### Band gap, mean nearest-neighbour distance and density of crystals of space group P-6m2

This table presents the band gap, mean nearest-neighbour distance and density of 7 crystals of space group P-6m2. The values were computed with rev-vdW-DF2 using VASP.

```
crystal	band gap (eV)	mean nearest-neighbour distance (Å)	density (g/cm³)
WMoP2Br2	0.000	2.5514	7.448
TaMoSe2S2	0.000	2.5108	6.939
SiPbN2	0.000	2.0488	6.679
WMo2S6	0.939	2.4114	5.684
MgGa2SiO6	0.644	1.8303	4.684
Ga2AsBr	0.236	2.6073	3.891
Li4NCl	1.004	2.1097	1.693
```

A larger band gap is usually accompanied by a lower density in this table. Not every crystal fits. WMo2S6 has a larger band gap than Ga2AsBr (0.939 eV against 0.236 eV), but a higher density (5.684 g/cm³ against 3.891 g/cm³).